## Results: distance to the site's neighbours and change in volume per atom of ruthenium-doped crystals

This page collects the distance to the site's neighbours and change in volume per atom of 9 ruthenium-doped crystals, as calculated with PBEsol in VASP.

```
crystal	crystal structure	defect	mean distance to neighbours (Å)	change in volume (%)
LiTaO3	R3c	Ru-doped, cell of 40 atoms	1.95	-0.90
TiNbO4	Pmma	Ru-doped, cell of 24 atoms	2.03	-3.20
Fe7Co	Im-3m	Ru-doped, cell of 32 atoms	2.46	0.94
FeNi3	Cu3Au type	Ru-doped, cell of 32 atoms	2.49	1.05
Cu	fcc	Ru-doped, cell of 27 atoms	2.55	1.11
TiFe	CsCl type	Ru-doped, cell of 32 atoms	2.56	1.01
IrSb3	Im-3	Ru-doped, cell of 32 atoms	2.59	-0.04
PdIrGe	P4/nmm	Ru-doped, cell of 24 atoms	2.67	0.04
Pt	hcp	Ru-doped, cell of 36 atoms	2.75	-0.36
```

- Of all the entries, Ru-doped Cu comes out with the largest change in volume per atom (1.11 %) and Ru-doped TiNbO4 with the smallest change in volume per atom (-3.20 %).
- The table shows no clear relationship between the distance to the site's neighbours and the change in volume per atom.
- Averaged over the 3 entries that contain iron, the change in volume per atom comes to 1.00 %, against -0.56 % for the remaining crystals.